# Maximum zone-centre phonon frequency without LO shift, mean nearest-neighbour distance and density of crystals of space group R-3m

For 12 crystals of space group R-3m, maximum zone-centre phonon frequency without LO shift, mean nearest-neighbour distance and density were calculated with MACE-MPA-0 using MACE. The results are given below.

```
crystal,"max. phonon at Γ, no LO shift (cm⁻¹)",mean nearest-neighbour distance (Å),density (g/cm³)
CdHg4Te4Se,94,3.020,8.8
LuYAu6,138,2.937,14.9
Ge2SeS,195,2.760,5.0
AgRu,161,2.746,11.1
Th2Zn17,217,2.655,8.3
Fe3Pd2,218,2.622,9.2
Ni4CuPdSn2,202,2.559,9.7
SiSn,355,2.551,4.5
BeAu4Se6,236,2.535,7.2
NiCu,259,2.513,8.9
ZrTiC2,665,2.251,5.7
Zr2Ta3N5,492,2.241,11.6
```

In general, where the mean nearest-neighbour distance is larger, the maximum zone-centre phonon frequency without LO shift is lower. Compare Ge2SeS (mean nearest-neighbour distance 2.760 Å, maximum zone-centre phonon frequency without LO shift 195 cm⁻¹) with AgRu (mean nearest-neighbour distance 2.746 Å, maximum zone-centre phonon frequency without LO shift 161 cm⁻¹). Here the crystal with the larger mean nearest-neighbour distance has the higher maximum zone-centre phonon frequency without LO shift.